**Calculated density, bulk modulus and Young's modulus for crystals of space group Pm**

Calculations with MACE-MPA-0, run in MACE 0.3.16, gave the density, bulk modulus and Young's modulus of 11 crystals of space group Pm, which are listed in the table.

```
crystal,density (g/cm³),bulk modulus (GPa),Young's modulus (GPa)
ZrTa2CN2,11.1,244.63,250
Co5Cu2Ag,9.1,158.52,156
Pd3PtSi4,8.8,153.83,164
FeCo2Ni5,8.8,201.45,253
TaNb3P4,7.1,72.51,109
Ni6PdPtSi8,7.1,160.89,180
Zr6HfTaSi8,6.8,156.07,256
Ba2SrCa3Hg4,5.9,22.82,26
ZnCdCu2O4,5.9,108.10,53
AlGaSbP,4.2,65.82,84
Li2Al2Se3S,3.1,34.08,42
```

ZrTa2CN2 gave the highest density of all the crystals listed (11.1 g/cm³), and Li2Al2Se3S gave the lowest density (3.1 g/cm³). The density and the bulk modulus mostly rose together: crystals with a higher density generally showed a higher bulk modulus. Comparing Pd3PtSi4 with Ni6PdPtSi8 went against the tendency: the density of Pd3PtSi4 was higher (8.8 g/cm³ against 7.1 g/cm³), yet its bulk modulus was lower (153.83 GPa against 160.89 GPa).